Table of computed defect formation energy and outward shift of the neighbours for point defects in crystals that contain germanium

For 11 point defects in crystals that contain germanium, the defect formation energy and outward shift of the neighbours given here were obtained from calculations with r2SCAN, performed in VASP 6.6.1.

```
crystal   crystal structure                                                     defect  defect formation energy (eV)  mean outward shift of neighbours (Å)
Ge3N4                  P31c                  N vacancy (site 4 of 4), cell of 27 atoms                          3.02                                 -0.08
SiGe3                P2_1/m                 Ge vacancy (site 3 of 3), cell of 31 atoms                          2.73                                 -0.32
W4Si7Ge                Amm2                 Si vacancy (site 3 of 5), cell of 23 atoms                          2.32                                 -0.03
Nb3Ge                 Pm-3n                               Nb vacancy, cell of 31 atoms                          1.83                                  0.00
GeSb2Te4                  –  Ge-on-Te antisite (next to 3 Sb), sheet, cell of 28 atoms                          1.45                                 -0.23
RuGe              CsCl type                               Ru vacancy, cell of 31 atoms                          1.44                                 -0.05
Si4GeC3               P-43m                         Si-on-C antisite, cell of 32 atoms                          0.89                                  0.30
NbGe3                 Pm-3n                               Nb vacancy, cell of 31 atoms                          0.72                                  0.01
GeTe                    R3m                        Te-on-Ge antisite, cell of 32 atoms                          0.69                                  0.13
GeSnTeSe                R3m                        Te-on-Se antisite, cell of 28 atoms                          0.37                                  0.07
Si7GeSn2               Imm2          Ge-on-Si antisite (site 4 of 7), cell of 30 atoms                         -0.02                                  0.04
```

- A higher defect formation energy is, for the most part, accompanied by a smaller outward shift of the neighbours.
- One deviation concerns the Si-on-C antisite in Si4GeC3 and the Ge-on-Si antisite in Si7GeSn2. The defect formation energy is higher for the Si-on-C antisite in Si4GeC3, at 0.89 eV against -0.02 eV, but the outward shift of the neighbours of the Si-on-C antisite in Si4GeC3, 0.30 Å, is larger than that of the Ge-on-Si antisite in Si7GeSn2, 0.04 Å.
- In the comparison of the Si vacancy in W4Si7Ge with the Ge-on-Te antisite in GeSb2Te4, the expected relation is again not observed: the Si vacancy in W4Si7Ge shows the higher defect formation energy (2.32 eV versus 1.45 eV), and yet its outward shift of the neighbours of -0.03 Å is larger than the value of -0.23 Å for the Ge-on-Te antisite in GeSb2Te4.
- Of all the entries, the Si-on-C antisite in Si4GeC3 shows the largest outward shift of the neighbours (0.30 Å), while the Ge vacancy in SiGe3 shows the smallest outward shift of the neighbours (-0.32 Å).

All defects considered are neutral, with energies given relative to the pure elements as the source and sink of atoms.